Below are calculated values for 16 crystals that contain tin. The table gives the densities of states near the Fermi level, computed with PBE in VASP. The structures used here were relaxed with LDA before these calculations were made. Unlike the other columns, the mean atomic mass was not calculated. It is taken from the formula.

| crystal | mean atomic mass (u) | DOS within 0.2 eV of the Fermi level (states/eV per atom) |
|---|---|---|
| Ag2PdSn (Pmmn) | 110.2 | 0.323 |
| Au3Sn (P-6m2) | 177.4 | 0.314 |
| Ti4CdSnC2 (P-6m2) | 55.8 | 0.391 |
| SiGe2Sn (P3m1) | 73.0 | 0.049 |
| NiCu2Sn (Pm) | 76.1 | 0.431 |
| Hf2Sn2Pb3C3 (R3m) | 125.2 | 0.525 |
| Ta2GeSnC2 (P3m1) | 96.2 | 0.521 |
| Sn2AsI (R-3m) | 109.8 | 0.124 |
| GeSn (P-6m2) | 95.7 | 0.038 |
| GeSn3C2 (I-4m2) | 75.5 | 0.314 |
| LiMg2Sn (Cm) | 43.6 | 0.328 |
| Pd3Sn (P-6m2) | 109.5 | 0.711 |
| AgAu2Sn (P-6m2) | 155.1 | 0.443 |
| Cu3Sn (P-6m2) | 77.3 | 0.402 |
| Ni3Sn2Sb2 (C2/m) | 93.9 | 0.396 |
| AuSn (NiAs type) | 157.8 | 0.315 |

Here the density of states near the Fermi level and the mean atomic mass seem unrelated. Neither tracks the other in a clear way. Ag2PdSn and LiMg2Sn are close in density of states near the Fermi level, at 0.323 states/eV per atom and 0.328 states/eV per atom. In mean atomic mass they are far apart, at 110.2 u and 43.6 u.